## Computed shear modulus, transverse speed of sound, formation energy and longitudinal speed of sound of crystals of three elements

Values of shear modulus, transverse speed of sound, formation energy and longitudinal speed of sound were calculated for 9 crystals of three elements using PET-MAD-S 1.6 in UPET and are tabulated here.

```
crystal	structure	shear modulus (GPa)	transverse speed of sound (km/s)	formation energy (eV/atom)	longitudinal speed of sound (km/s)
Hg5TeSe4	I-4m2	12.51	1.27	-0.2435	2.798
Ga2Ag9Sn	P-3m1	16.92	1.33	0.0406	3.196
Al3Ga3Ag2	P-4m2	12.27	1.39	0.0635	3.942
InAuS3	Cc	16.07	1.69	-0.3740	2.856
In4Au3P7	R3m	19.35	1.74	-0.0464	4.030
Sn4SeS7	R3m	27.74	2.49	-0.5067	4.296
YGaN2	R-3m	60.11	3.04	-1.0136	6.381
TiNbGe4	F222	91.46	3.50	-0.3748	5.704
ZrW2N3	Cmc2_1	168.13	3.62	-0.7148	6.357
```

There is a positive tendency: where the transverse speed of sound is higher, the longitudinal speed of sound is usually higher. InAuS3 is an exception to this: its transverse speed of sound is higher than that of Ga2Ag9Sn (1.69 km/s against 1.33 km/s), yet its longitudinal speed of sound is lower (2.856 km/s against 3.196 km/s).